I calculated the band gaps of 8 crystals of space group P-3m1 with HSE06 in the unnamed code. The results are in the table. The geometries come from a prior relaxation with PBE. Unlike the other columns, the mean atomic mass follows directly from the formula.

| crystal | band gap (eV) | mean atomic mass (u) |
|---|---|---|
| Hg2PbSe2S | 0.0 | 133 |
| V2Au4O7 | 0.0 | 77 |
| Mg2PbSe2S | 1.6 | 74 |
| BaSr2Sn3O9 | 2.5 | 54 |
| Rb2PtF6 | 4.8 | 53 |
| Rb2ReF6 | 4.1 | 52 |
| Zr2HfO6 | 5.0 | 51 |
| YScAl2O6 | 5.5 | 28 |

BaSr2Sn3O9 and Rb2PtF6 show that a similar mean atomic mass need not mean a similar band gap: 54 u and 53 u, but 2.5 eV and 4.8 eV. Crystals with a higher mean atomic mass mostly have a smaller band gap, though not without exceptions. An exception is Rb2PtF6: its mean atomic mass is higher than that of Rb2ReF6 (53 u against 52 u), yet its band gap is larger (4.8 eV against 4.1 eV).